## Record of volume per atom and formation energy for crystals of space group Fm-3m that contain fluorine

Runs in UPET 0.3.1 with PET-MAD-S 1.6 gave the volume per atom and formation energy of the 8 crystals of space group Fm-3m that contain fluorine listed in the table. Unlike the other columns, the mean atomic mass followed directly from the formula.

```
crystal    volume per atom (Å³)  mean atomic mass (u)  formation energy (eV/atom)
K2SiF6                     14.5                    24                       −3.44
K2SnF6                     16.5                    35                       −2.96
Rb2SiF6                    16.5                    35                       −3.44
Na2ScInF6                  18.0                    32                       −3.03
CaSnF6                     18.7                    34                       −3.32
Rb2KInF6                   19.0                    44                       −3.01
Cs2SiF6                    19.5                    45                       −3.45
Cs2GeF6                    20.1                    50                       −3.04
```

The table showed a tendency for the volume per atom to be larger in crystals whose mean atomic mass was higher. Against this tendency, the volume per atom of K2SnF6 (16.5 Å³) was smaller than that of Na2ScInF6 (18.0 Å³), even though K2SnF6 had the higher mean atomic mass (35 u against 32 u). The largest volume per atom in the table was found for Cs2GeF6, at 20.1 Å³. The smallest volume per atom was that of K2SiF6, at 14.5 Å³.